For 12 crystals that contain boron, the density and volume per atom were calculated with r2SCAN using the unnamed code, and the results are given below. No calculation is needed for the mean atomic mass, which follows from the formula.

| crystal | structure | density (g/cm³) | volume per atom (Å³) | mean atomic mass (u) |
|---|---|---|---|---|
| Sc2B2S5O | C2 | 2.7 | 17.408 | 28.8 |
| AlBN2 | R3m | 3.3 | 8.198 | 16.5 |
| AlBN2 | P-4m2 | 3.4 | 8.061 | 16.5 |
| ScBO3 | R-3c | 3.4 | 10.015 | 20.8 |
| InB3P2N2 | Cm | 3.8 | 13.091 | 29.7 |
| Ti3AlB | Pm-3m | 3.9 | 15.425 | 36.3 |
| B2AsN | P-4m2 | 4.8 | 9.541 | 27.6 |
| NbV2B3 | P-3m1 | 5.9 | 10.592 | 37.9 |
| ZrCoBC | P4/nmm | 6.8 | 10.536 | 43.2 |
| VWB4 | Pmmm | 9.3 | 8.275 | 46.3 |
| Ta2B | CdI2 type | 14.2 | 14.512 | 124.2 |
| YPt6B2 | P6/mmm | 14.5 | 16.340 | 142.3 |

The density and the mean atomic mass tend to rise together: a higher density usually goes with a higher mean atomic mass. The tendency does not hold for AlBN2 (P-4m2) and Sc2B2S5O. Although the density of AlBN2 (P-4m2), 3.4 g/cm³, is higher than that of Sc2B2S5O, 2.7 g/cm³, its mean atomic mass of 16.5 u is lower than the 28.8 u of Sc2B2S5O. Sc2B2S5O is less dense than AlBN2 (P-4m2) even with heavier atoms. Density equals mean atomic mass over volume per atom, and the atoms of Sc2B2S5O occupy more space (17.408 Å³ against 8.061 Å³). That volume difference is the cause. B2AsN and InB3P2N2 also break the tendency: B2AsN has the higher density (4.8 g/cm³ against 3.8 g/cm³), yet its mean atomic mass is lower (27.6 u against 29.7 u). The lower density of InB3P2N2 compared with B2AsN comes from the room its atoms take up. Its volume per atom is 13.091 Å³ against 9.541 Å³, which more than offsets the heavier atoms of InB3P2N2, since density is mass over volume per atom.